Using MACE 0.3.16 with MACE-MPA-0, I obtained elastic constant C12, mean nearest-neighbour distance and elastic constant C11 for 12 crystals of space group P4mm that contain tungsten. These are listed in the table. Unlike the other values, the mean atomic mass follows from the formula alone. Whether every crystal listed here can actually be made is not settled by calculations of this kind. Some are known only on paper.

| crystal | C12 (GPa) | mean nearest-neighbour distance (Å) | mean atomic mass (u) | C11 (GPa) |
|---|---|---|---|---|
| TaNbRu3W | 81.9 | 2.70 | 126.8 | 339.9 |
| TiWSi2Ge2 | 104.3 | 2.66 | 72.2 | 230.2 |
| TiCuAgW | 107.0 | 2.72 | 100.8 | 213.7 |
| VWSi2Ge2 | 116.6 | 2.58 | 72.7 | 309.5 |
| TaWSi2Ge2 | 129.2 | 2.66 | 94.4 | 298.2 |
| WMoSi2Ge2 | 136.3 | 2.62 | 80.2 | 391.2 |
| TiTaCo9W | 168.8 | 2.54 | 78.6 | 338.9 |
| Re2WMoO12 | 194.3 | 1.86 | 52.8 | 312.0 |
| TiIrRuW | 199.4 | 2.55 | 131.2 | 224.6 |
| TiCuRuW | 212.9 | 2.59 | 99.1 | 279.6 |
| NbCr2WN2 | 239.4 | 2.08 | 68.1 | 439.7 |
| Ta3W3N4 | 347.9 | 2.18 | 115.0 | 505.8 |

Sorting by mean nearest-neighbour distance shows a tendency: the crystals with a larger mean nearest-neighbour distance mostly have a lower elastic constant C12. TiCuRuW and TiTaCo9W are an exception. TiCuRuW has the larger mean nearest-neighbour distance (2.59 Å against 2.54 Å). Yet its elastic constant C12 is higher, at 212.9 GPa against 168.8 GPa. Of all the crystals, Ta3W3N4 has the highest elastic constant C12, at 347.9 GPa, and TaNbRu3W has the lowest, at 81.9 GPa.